### Films that contain platinum: ionisation energy and electron affinity

For 6 films that contain platinum, the table gives the ionisation energy and electron affinity as LDA calculations in VASP yield them. All calculations start from structures that PBEsol had already relaxed.

<table>
<tr><th>crystal</th><th>crystal structure</th><th>film</th><th>ionisation energy (eV)</th><th>electron affinity (eV)</th></tr>
<tr><td>ZrPtSi(110)</td><td>half-Heusler</td><td>10.7 Å</td><td>4.103</td><td>4.0</td></tr>
<tr><td>Ti2NiPtGe2(11-20)</td><td>R3m</td><td>8.1 Å</td><td>4.436</td><td>4.4</td></tr>
<tr><td>Ti2Pt2SiGe(11-20)</td><td>R3m</td><td>8.3 Å</td><td>4.486</td><td>4.4</td></tr>
<tr><td>PtTe2(10-10)</td><td>CdI2 type</td><td>3.5 Å</td><td>4.887</td><td>4.5</td></tr>
<tr><td>PtSnS4(110)</td><td>Imma</td><td>7.6 Å</td><td>5.994</td><td>5.5</td></tr>
<tr><td>PtS2(111)</td><td>Pa-3</td><td>10.1 Å</td><td>6.116</td><td>6.1</td></tr>
</table>

PtS2(111) has the largest electron affinity in the table, 6.1 eV, and ZrPtSi(110) the smallest, 4.0 eV. The table shows a tendency for the ionisation energy to increase along with the electron affinity.